**Calculated ionisation energy, electron affinity and minimum direct gap of films that contain caesium**

The ionisation energy, electron affinity and minimum direct gap of 7 films that contain caesium were computed with CP2K 2026.2, using LDA, and are shown in the following table. We took the crystal structures from an earlier relaxation with PBEsol.

| crystal | crystal structure | film | ionisation energy (eV) | electron affinity (eV) | minimum direct gap (eV) |
|---|---|---|---|---|---|
| CsInTe3(010) | P2_1/c | 13.3 Å | 4.4 | 3.276 | 1.095 |
| CsI3(010) | Pnma | 6.8 Å | 6.0 | 4.150 | 1.878 |
| Cs2S3(100) | Cmc2_1 | 7.6 Å | 4.3 | 2.709 | 1.562 |
| CsHClF(010) | Ima2 | 3.4 Å | 6.5 | 1.707 | 4.834 |
| Cs2InAgF6(110) | Fm-3m | 6.4 Å | 6.6 | 4.241 | 2.344 |
| CsRbSiI5Br(010) | Imm2 | 4.0 Å | 5.7 | 4.776 | 0.881 |
| CsBrF(110) | I4/mmm | 12.1 Å | 5.8 | 3.358 | 2.501 |

The minimum direct gap ranges from 0.881 eV for CsRbSiI5Br(010) to 4.834 eV for CsHClF(010). Crystals with a larger minimum direct gap mostly have a higher ionisation energy as well. One exception is Cs2S3(100). Its minimum direct gap is larger than that of CsRbSiI5Br(010) (1.562 eV against 0.881 eV), and still its ionisation energy, at 4.3 eV, is lower than that of CsRbSiI5Br(010), at 5.7 eV. If we separate the 3 crystals that contain fluorine from the rest, their mean minimum direct gap is 3.226 eV, against 1.354 eV for the rest.